# Table of work function, density of states near the Fermi level and mean nearest-neighbour distance for films that contain selenium

For 10 films that contain selenium we calculated the work function, density of states near the Fermi level and mean nearest-neighbour distance with PBEsol, using Quantum ESPRESSO, and the results are collected in the following table.

\begin{tabular}{lrrrrr}
\hline
crystal & crystal structure & film & work function (eV) & DOS within 0.2 eV of the Fermi level (states/eV per atom) & mean nearest-neighbour distance (Å) \\
\hline
LaSe(110) & rock salt & 6.4 Å & 2.5 & 0.6 & 2.94 \\
Hf5Te2Se3(11-20) & – & 9 Å, Te at the surface & 3.7 & 0.6 & 2.70 \\
ScSe(001) & rock salt & 10.8 Å & 3.3 & 0.6 & 2.68 \\
Pd3Te4Se2(10-10) & – & 10 Å, Se at the surface & 5.3 & 0.4 & 2.60 \\
PdSe(10-10) & NiAs type & 13.3 Å & 5.2 & 0.5 & 2.59 \\
MnSe(10-10) & NiAs type & 6.5 Å & 4.8 & 0.6 & 2.57 \\
AuSe(010) & C2/m & 5.6 Å & 4.8 & 0.4 & 2.46 \\
Hf5Se3O2(11-20) & – & 9 Å, O at the surface & 4.3 & 0.5 & 2.39 \\
Cu2GeSe3(100) & Imm2 & 6.0 Å & 5.1 & 0.4 & 2.34 \\
NiSe(11-20) & R3m & 9.8 Å & 5.0 & 0.5 & 2.32 \\
\hline
\end{tabular}

Crystals with a higher density of states near the Fermi level mostly have a smaller work function. Not every pair fits. PdSe(10-10) has a density of states near the Fermi level of 0.5 states/eV per atom and AuSe(010) one of 0.4 states/eV per atom, so the density of states near the Fermi level of PdSe(10-10) is higher, but the work function of PdSe(10-10) is larger: 5.2 eV, compared with 4.8 eV for AuSe(010). The largest work function belongs to Pd3Te4Se2(10-10) (5.3 eV). The smallest work function belongs to LaSe(110) (2.5 eV).